Computed formation energy, minimum direct gap and mean nearest-neighbour distance of selected crystals of space group I4_1/amd

This entry collects calculated values of the formation energy, minimum direct gap and mean nearest-neighbour distance for 11 crystals of space group I4_1/amd. All calculations were carried out in CP2K at the LDA level.

```
crystal  formation energy (eV/atom)  minimum direct gap (eV)  mean nearest-neighbour distance (Å)
LaVO4                        -3.280                     2.98                                1.825
ScNO4                        -1.791                     3.44                                1.489
YSbO4                        -2.384                     2.42                                1.944
YAsO4                        -2.604                     3.99                                1.786
TiO2                         -3.401                     2.39                                1.912
ScInN2                       -1.156                     1.86                                2.211
YGaN2                        -1.164                     1.56                                2.034
YPO4                         -3.357                     6.16                                1.661
ScPO4                        -3.253                     5.01                                1.634
ScAsO4                       -2.490                     3.87                                1.760
ScSbO4                       -2.252                     2.19                                1.917
```

A tendency can be seen for the mean nearest-neighbour distance to be smaller in those crystals whose minimum direct gap is larger. YAsO4 and ScNO4 illustrate that the relation is not strict: YAsO4 has the larger minimum direct gap of the two (3.99 eV against 3.44 eV), yet the larger mean nearest-neighbour distance (1.786 Å against 1.489 Å). Going down the group in the series YPO4 1.661 Å, YAsO4 1.786 Å, YSbO4 1.944 Å, the mean nearest-neighbour distance rises at each step. With 2.211 Å, ScInN2 shows the largest mean nearest-neighbour distance of the set, while ScNO4, with 1.489 Å, shows the smallest.